# Computed minimum direct gaps of selected crystals that contain gallium

This table reports calculated minimum direct gaps for 10 crystals that contain gallium. The calculations used LDA in FLEUR. The crystal structures had been relaxed beforehand with PBE. The mean atomic mass is not a result of the calculations but follows directly from the chemical formula.

| crystal | structure | mean atomic mass (u) | minimum direct gap (eV) |
|---|---|---|---|
| Al3GaAs2P2 | Pm | 45.31 | 1.39 |
| GaInP2 | P3m1 | 61.62 | 0.30 |
| GaIn3P4 | P-43m | 67.26 | 0.40 |
| Al5GaP6 | P31m | 32.54 | 1.96 |
| Sc3GaO6 | R-3 | 30.06 | 4.24 |
| Sc3Al4GaN8 | R-3m | 26.54 | 1.23 |
| AlGaCu2Se4 | P-3m1 | 67.46 | 0.53 |
| YScGaN3 | I4mm | 40.93 | 0.57 |
| GaIn2P3 | I-4m2 | 65.38 | 0.41 |
| AlGa2N3 | P6_3mc | 34.74 | 2.33 |

- Sc3GaO6 has the largest minimum direct gap in the table (4.24 eV), and GaInP2 the smallest minimum direct gap (0.30 eV).
- The data show a tendency for the minimum direct gap to be smaller in crystals whose mean atomic mass is higher.
- AlGaCu2Se4 and GaInP2 run counter to this trend. The mean atomic mass is 67.46 u for AlGaCu2Se4 and 61.62 u for GaInP2, whereas the minimum direct gap is 0.53 eV and 0.30 eV, so that the minimum direct gap of AlGaCu2Se4 is larger despite its higher mean atomic mass.
- A similar departure occurs for AlGa2N3 and Sc3Al4GaN8. Although AlGa2N3 has the higher mean atomic mass (34.74 u, compared with 26.54 u for Sc3Al4GaN8), the minimum direct gap of AlGa2N3 is larger, at 2.33 eV against 1.23 eV.
- Averaged over the 3 crystals that contain indium, the minimum direct gap is 0.37 eV. For the remaining crystals, the mean is 1.75 eV.